With LDA in CP2K 2026.2, the band gap, electron affinity and ionisation energy were calculated for 9 films that contain yttrium, and the table collects the results.

```
crystal	crystal structure	film	band gap (eV)	electron affinity (eV)	ionisation energy (eV)
Y2Al4Ga3N9(010)	–	14 Å, Y at the surface	1.171	2.1	3.222
YSc2N3(010)	Immm	4.6 Å	0.328	3.1	3.382
YN(001)	–	7 Å, Y at the surface	0.159	3.4	3.592
YSc2AlN4(11-20)	R3m	6.3 Å	1.129	2.6	3.728
LaYO3(11-20)	P3m1	5.7 Å	2.500	1.6	4.054
NaYAsBr(11-20)	R3m	4.1 Å	1.383	3.1	4.481
Y2O3(0001)	R-3c	7.5 Å	2.882	1.6	4.508
YAgSe2(11-20)	P3m1	6.2 Å	1.154	4.0	5.127
YPO4(110)	I4_1/amd	9.7 Å	4.774	2.9	7.696
```

Crystals with a larger band gap tend to have a higher ionisation energy as well. A counterexample is LaYO3(11-20), whose band gap of 2.500 eV is larger than the 1.154 eV of YAgSe2(11-20), while its ionisation energy, 4.054 eV, is lower than the 5.127 eV found for YAgSe2(11-20). Nearly equal in band gap (1.171 eV and 1.154 eV), Y2Al4Ga3N9(010) and YAgSe2(11-20) differ clearly in ionisation energy (3.222 eV and 5.127 eV). The mean band gap is 3.385 eV for the 3 crystals that contain oxygen and 0.887 eV for all others. In the table, the largest band gap belongs to YPO4(110) (4.774 eV) and the smallest band gap to YN(001) (0.159 eV).